This memo covers 6 films with (10-10) faces. For each, ionisation energy, minimum direct gap and electron affinity were calculated with PBE, using CP2K.

| crystal | crystal structure | film | ionisation energy (eV) | minimum direct gap (eV) | electron affinity (eV) |
|---|---|---|---|---|---|
| Mg5ZnO6(10-10) | P31m | 9.9 Å | 5.54 | 2.75 | 2.79 |
| GaP(10-10) | wurtzite | 13.4 Å | 5.23 | 1.52 | 3.83 |
| HgSe(10-10) | P3_221 | 4.9 Å | 5.15 | 0.91 | 4.26 |
| Ge(10-10) | R-3 | 6.5 Å, H-capped | 4.87 | 0.87 | 4.04 |
| Si(10-10) | P6_3/mmc | 13.3 Å, H-capped | 4.43 | 0.77 | 3.66 |
| SiGe(10-10) | wurtzite | 10.1 Å, H-capped | 4.16 | 0.88 | 3.27 |

The minimum direct gap of Mg5ZnO6(10-10) is the largest in the set (2.75 eV). The minimum direct gap of Si(10-10) is the smallest (0.77 eV). Sorting by minimum direct gap roughly sorts by ionisation energy too. A larger minimum direct gap mostly means a higher ionisation energy. An exception: SiGe(10-10) has a larger minimum direct gap than Ge(10-10) (0.88 eV, 0.87 eV), but a lower ionisation energy (4.16 eV, 4.87 eV).